Calculated band gap on the k-point mesh, maximum atomic spin moment and volume per atom for crystals of space group Pnma that contain oxygen

This entry holds the band gap on the k-point mesh, maximum atomic spin moment and volume per atom of 9 crystals of space group Pnma that contain oxygen, as calculated with PBE+U in VASP. A gap below 0.1 eV counts as zero. Unlike the other columns, the mean atomic mass is taken from the formula rather than calculated.

```
crystal   gap on the k-point mesh (eV)  mean atomic mass (u)  max. spin moment of an atom (μB)  volume per atom (Å³)
SrNi2O4                           0.00                  38.4                              1.51                 11.10
TiTlCoO4                          0.00                  53.6                              2.74                 13.59
NiCuAgO2                          0.00                  52.4                              1.39                 12.84
VZnGeO4                           0.20                  36.1                              2.72                 12.01
LiVSeO4                           1.64                  28.7                              1.91                 11.90
LiMnAsO4                          2.26                  28.7                              4.64                 12.12
NaVMnO4                           2.74                  27.6                              4.60                 13.02
CaCr2O4                           2.78                  29.7                              2.95                 10.74
GdLuO3                            4.49                  76.0                              6.84                 13.90
```

- In most pairs of crystals, the one with the larger maximum atomic spin moment also has the larger band gap on the k-point mesh.
- Compare TiTlCoO4 and LiVSeO4: maximum atomic spin moment 2.74 μB and 1.91 μB, band gap on the k-point mesh 0.00 eV and 1.64 eV. Here the crystal with the larger maximum atomic spin moment has the smaller band gap on the k-point mesh, against the trend.
- LiMnAsO4 likewise does not follow the pattern when set beside CaCr2O4. With 4.64 μB against 2.95 μB, its maximum atomic spin moment is larger, while its band gap on the k-point mesh is smaller: 2.26 eV for LiMnAsO4 and 2.78 eV for CaCr2O4.